# Crystals of space group Pmm2 and their effective electron mass, effective hole mass, volume per atom and density

The table holds 9 crystals of space group Pmm2. It lists their effective electron mass, effective hole mass, volume per atom and density. The unnamed code was used to compute these with r2SCAN.

| crystal | electron mass (mₑ) | hole mass (mₑ) | volume per atom (Å³) | density (g/cm³) |
|---|---|---|---|---|
| Zr2ZnPbS6 | 0.79 | 0.82 | 27.3 | 3.9 |
| MgCdSeS | 0.20 | 0.48 | 25.7 | 4.0 |
| Zn3CdO4 | 0.13 | 0.39 | 12.8 | 6.1 |
| MnCd3Se4 | 0.14 | 0.35 | 27.9 | 5.3 |
| MgZn5Se6 | 0.14 | 0.32 | 23.3 | 4.9 |
| MgZn5Te6 | 0.13 | 0.26 | 29.4 | 5.3 |
| Al2Ga4AsP5 | 0.38 | 0.26 | 20.7 | 3.8 |
| Al2In4AsP5 | 0.13 | 0.23 | 24.3 | 4.2 |
| Rb2Pb2IBr2Cl3 | 0.25 | 0.23 | 40.4 | 4.0 |

The highest density belongs to Zn3CdO4, with 6.1 g/cm³. The lowest belongs to Al2Ga4AsP5, with 3.8 g/cm³. Crystals with a higher density mostly have a smaller effective electron mass. This is a tendency, not a strict rule. Compare MnCd3Se4 with Al2In4AsP5. The density is higher for MnCd3Se4, at 5.3 g/cm³ against 4.2 g/cm³. The effective electron mass of MnCd3Se4, 0.14 mₑ, is nevertheless larger than that of Al2In4AsP5, 0.13 mₑ. The 4 crystals that contain zinc have a mean density of 5.0 g/cm³. The remaining crystals average 4.3 g/cm³.